This memo reports defect formation energy, outward shift of the neighbours and maximum shift of a host atom for 9 point defects in crystals that contain tantalum. All values come from MACE-MPA-0 calculations in MACE.

| crystal | crystal structure | defect | defect formation energy (eV) | mean outward shift of neighbours (Å) | max. shift of a host atom (Å) |
|---|---|---|---|---|---|
| LaYTa2O8 | P2 | La-on-Ta antisite (site 2 of 2), cell of 24 atoms | 3.9 | 0.29 | 0.53 |
| TiTaAlC | P-3m1 | Al-on-C antisite (next to 6 Ti), cell of 32 atoms | 5.8 | 0.26 | 0.26 |
| Ta2WMoC4 | Amm2 | Ta vacancy (site 1 of 2), cell of 23 atoms | 4.3 | 0.09 | 0.12 |
| Ta5NbN3 | Cm | Nb-on-Ta antisite (site 3 of 3), cell of 27 atoms | 0.1 | 0.03 | 0.03 |
| TaSiAs | P4/nmm | Si-on-Ta antisite, cell of 24 atoms | 3.3 | 0.02 | 0.06 |
| TiTa2NbC4 | R3m | Nb-on-Ta antisite (site 2 of 2), cell of 32 atoms | 0.3 | 0.02 | 0.02 |
| Ba2NaTa3O9 | P-3m1 | Ba vacancy, cell of 29 atoms | 1.4 | 0.01 | 0.15 |
| Ti3TaSi4 | Pmmm | Ta-on-Si antisite (site 1 of 2), cell of 32 atoms | 0.7 | 0.00 | 0.17 |
| Y2TaNbO8 | P2 | Nb-on-Y antisite (site 2 of 2), cell of 24 atoms | 4.8 | −0.04 | 0.31 |

The La-on-Ta antisite in LaYTa2O8 tops the table in maximum shift of a host atom with 0.53 Å. The Nb-on-Ta antisite in TiTa2NbC4 sits at the bottom with 0.02 Å. A larger maximum shift of a host atom usually goes with a higher defect formation energy in this set. The La-on-Ta antisite in LaYTa2O8 and the Al-on-C antisite in TiTaAlC go the other way. The La-on-Ta antisite in LaYTa2O8 has the larger maximum shift of a host atom, 0.53 Å against 0.26 Å, and still its defect formation energy is lower, 3.9 eV against 5.8 eV. The 3 crystals that contain oxygen have a mean maximum shift of a host atom of 0.33 Å, the others 0.11 Å. The energies listed are for neutral defects, with the pure elements as the source and sink of atoms.